**Crystals of four elements: calculated elastic constant C44 and formation energy**

The table lists the elastic constant C44 and formation energy of 11 crystals of four elements. All values were calculated with SevenNet-l3i5 in SevenNet 0.13.0.

```
crystal,structure,C44 (GPa),formation energy (eV/atom)
LiDy4Cd2Re,R-3m,10.6,-0.0822
Zn3CdSe3S,R3m,16.9,-0.6984
CoNi2Ru3Si3,I-4m2,20.8,-0.0072
Al4Sb2AsP,R3m,23.2,-0.3190
AlGaIn2O4,P-3m1,25.4,-1.7196
NbCrSi3C5,P3m1,47.8,-0.0040
Mg2Ga3InO8,R-3m,58.1,-2.0437
Sc2AlBiO6,R3,68.1,-2.7557
Ba2ScTiO6,Fm-3m,69.7,-2.9737
HfTiPb2O6,P4/mmm,75.5,-2.4075
Li2TaNbO6,R-3,95.8,-2.5739
```

Most crystals with a higher elastic constant C44 have a lower formation energy. The rule is not strict. NbCrSi3C5 does not fit the pattern when set beside Zn3CdSe3S. Its elastic constant C44 is higher (47.8 GPa against 16.9 GPa). Its formation energy is higher (−0.0040 eV/atom against −0.6984 eV/atom).

If only the 6 crystals that contain oxygen are counted, the mean elastic constant C44 is 65.4 GPa. The other crystals give a mean of 23.9 GPa. Of all crystals in the table, Li2TaNbO6 has the highest elastic constant C44, at 95.8 GPa. The lowest elastic constant C44 belongs to LiDy4Cd2Re, at 10.6 GPa.